Calculated maximum shift of a host atom and outward shift of the neighbours of point defects in crystals that contain indium

For 14 point defects in crystals that contain indium, the maximum shift of a host atom and outward shift of the neighbours were computed with PBEsol. The program used was VASP 6.6.1. The table summarises the results.

```
crystal      crystal structure                                                     defect  max. shift of a host atom (Å)  mean outward shift of neighbours (Å)
GaIn2As2P                 Imm2                         As-on-P antisite, cell of 30 atoms                          0.076                                  0.07
YIn3                Cu3Au type                                Y vacancy, cell of 31 atoms                          0.098                                 -0.10
In2AsP                   P-4m2                         In-on-P antisite, cell of 32 atoms                          0.274                                  0.17
AlGaIn6N8                 P3m1                 In vacancy (site 2 of 2), cell of 31 atoms                          0.275                                  0.20
Sc4InN5                   R-3m          In-on-Sc antisite (site 2 of 2), cell of 30 atoms                          0.073                                  0.07
InAgSe2                 P4/nmm                               Ag vacancy, cell of 31 atoms                          0.191                                  0.12
Ga3In2As3P2                 Cm  P-on-Ga antisite (next to 1 As and 3 P), cell of 30 atoms                          0.094                                  0.00
Al2GaInP4                  R3m                         P-on-Ga antisite, cell of 32 atoms                          0.135                                 -0.04
Hf2InC                P6_3/mmc                                C vacancy, cell of 31 atoms                          0.068                                  0.07
ScIn3N4                  Pm-3m                               Sc vacancy, cell of 31 atoms                          0.156                                  0.16
Al2InSb3                 I-4m2                        In-on-Al antisite, cell of 30 atoms                          0.124                                  0.12
Ga5InP6                   Pmm2                 Ga vacancy (site 2 of 3), cell of 23 atoms                          0.238                                 -0.16
ZnIn4CdO8                F-43m        O vacancy (next to 1 Cd and 3 In), cell of 27 atoms                          0.412                                 -0.12
GaInAsN                   P3m1          In-on-Ga antisite (next to 1 N), cell of 32 atoms                          0.171                                  0.17
```

For the crystals listed, outward shift of the neighbours and maximum shift of a host atom appear to be unrelated.